Computed values of lattice parameter a and Debye temperature for crystals of space group I-42d that contain sulfur

For 11 crystals of space group I-42d that contain sulfur, the lattice parameter a and Debye temperature were obtained from r2SCAN calculations carried out with VASP 6.6.1, and the results are collected in the following table.

```
crystal  a (Å)  elastic Debye temperature (K)
Hg2TeS   6.256                          145.9
SnS2     5.919                          166.0
TlAgS2   5.926                          167.1
Cd2TeS   6.219                          184.5
Cd2SeS   6.011                          197.7
InAgS2   5.892                          203.3
Mg2TeS   6.066                          259.4
GeS2     5.675                          261.6
AlAgS2   5.723                          278.3
SiS2     5.545                          363.5
Ga2SiS   5.533                          384.5
```

A larger lattice parameter a is usually accompanied by a lower Debye temperature in this table. An exception is Mg2TeS compared with SnS2. Its lattice parameter a is larger: 6.066 Å versus 5.919 Å. Its Debye temperature is higher: 259.4 K versus 166.0 K.

At the upper end of the range of Debye temperatures stands Ga2SiS with 384.5 K, and at the lower end Hg2TeS with 145.9 K. A steady decline in the Debye temperature is seen down the group in the series SiS2 363.5 K, GeS2 261.6 K, SnS2 166.0 K.